Crystals with the zinc-blende structure: volume per atom, density of states near the Fermi level and density

For 11 crystals with the zinc-blende structure, the volume per atom, density of states near the Fermi level and density were calculated with optB88-vdW using CP2K, and the results are collected below.

| crystal | volume per atom (Å³) | DOS within 0.2 eV of the Fermi level (states/eV per atom) | density (g/cm³) |
|---|---|---|---|
| GeSn | 30.783 | 0.07 | 5.16 |
| PdTe | 28.621 | 0.91 | 6.79 |
| TaGe | 25.143 | 0.82 | 8.37 |
| PdGe | 22.771 | 0.49 | 6.53 |
| ZrN | 15.459 | 0.36 | 5.65 |
| HfN | 14.631 | 0.32 | 10.92 |
| TaC | 14.013 | 0.36 | 11.43 |
| NbN | 13.676 | 0.72 | 6.49 |
| TaN | 13.331 | 0.63 | 12.14 |
| TiN | 12.140 | 0.45 | 4.23 |
| FeN | 9.482 | 0.62 | 6.12 |

- Looking at the volume per atom, FeN is at the low end of the table with 9.482 Å³ and GeSn at the high end with 30.783 Å³.
- Sorting the crystals by volume per atom does not bring any clear order into the density of states near the Fermi level.
- Averaged over the 6 crystals that contain nitrogen, the volume per atom is 13.120 Å³. For the rest it is 24.266 Å³.